The following table summarizes the minimum direct gap and minimum optical phonon frequency calculated for 9 crystals that contain fluorine, where every calculation used optB88-vdW in SIESTA.

```
crystal         structure  minimum direct gap (eV)  min. optical phonon at Γ (cm⁻¹)
CdPbPF             P4/nmm                    1.063                               24
Sr2NF                R-3m                    1.599                              112
BaIF               P4/nmm                    4.246                               68
SrPbF4               R-3m                    4.969                               63
BaBrF              P4/nmm                    5.226                               74
BaClF              P4/nmm                    5.828                               81
BaSrF4               R-3m                    6.646                               80
BaLiF3   cubic perovskite                    6.772                              150
SrCaF4               R-3m                    7.055                              116
```

Across the table, the minimum optical phonon frequency generally follows the minimum direct gap: where the minimum direct gap is larger, the minimum optical phonon frequency is usually higher too. For BaBrF and Sr2NF the tendency does not hold. With 5.226 eV, the minimum direct gap of BaBrF is larger than the 1.599 eV of Sr2NF, yet its minimum optical phonon frequency, 74 cm⁻¹, is lower than 112 cm⁻¹. The 5 crystals that contain barium have a mean minimum direct gap of 5.744 eV, while the remaining ones average 3.671 eV.